### Calculated bulk modulus and longitudinal speed of sound of crystals that contain indium

The table lists bulk modulus and longitudinal speed of sound for 15 crystals that contain indium. All values were calculated with r2SCAN in VASP 6.6.1.

| crystal | bulk modulus (GPa) | longitudinal speed of sound (km/s) |
|---|---|---|
| In2AsN (P-4m2) | 85.87 | 4.6 |
| AlIn2AsP2 (P3m1) | 70.78 | 5.2 |
| In3Sb2As (Imm2) | 50.22 | 3.8 |
| AlIn3N4 (P-43m) | 155.94 | 6.3 |
| GaInN2 (Cm) | 161.98 | 6.4 |
| In2PN (P-4m2) | 93.85 | 5.1 |
| Sc2AlInN4 (P2/m) | 215.90 | 8.5 |
| Y3InN4 (R-3m) | 171.82 | 7.0 |
| GaInAs2 (P-4m2) | 64.73 | 4.6 |
| AlIn3N4 (Pm-3m) | 201.43 | 6.9 |
| GaInAs2 (P4/mmm) | 76.49 | 4.4 |
| Al2InBi3 (P3m1) | 41.08 | 3.3 |
| In2AgAsTe2 (I-4m2) | 46.38 | 3.5 |
| In2SbAs (Pmm2) | 49.50 | 3.9 |
| AlGaIn2As4 (P-4m2) | 66.23 | 4.8 |

The highest bulk modulus is found for Sc2AlInN4, with 215.90 GPa. The lowest is found for Al2InBi3, with 41.08 GPa. The bulk modulus and the longitudinal speed of sound tend to increase together in this table. Compare In2AsN with AlIn2AsP2. The bulk modulus is 85.87 GPa for In2AsN and 70.78 GPa for AlIn2AsP2. The longitudinal speed of sound is 4.6 km/s for In2AsN and 5.2 km/s for AlIn2AsP2, so In2AsN has the lower longitudinal speed of sound despite its higher bulk modulus. Mean bulk modulus: 155.26 GPa for the 7 crystals that contain nitrogen, 58.18 GPa for the rest.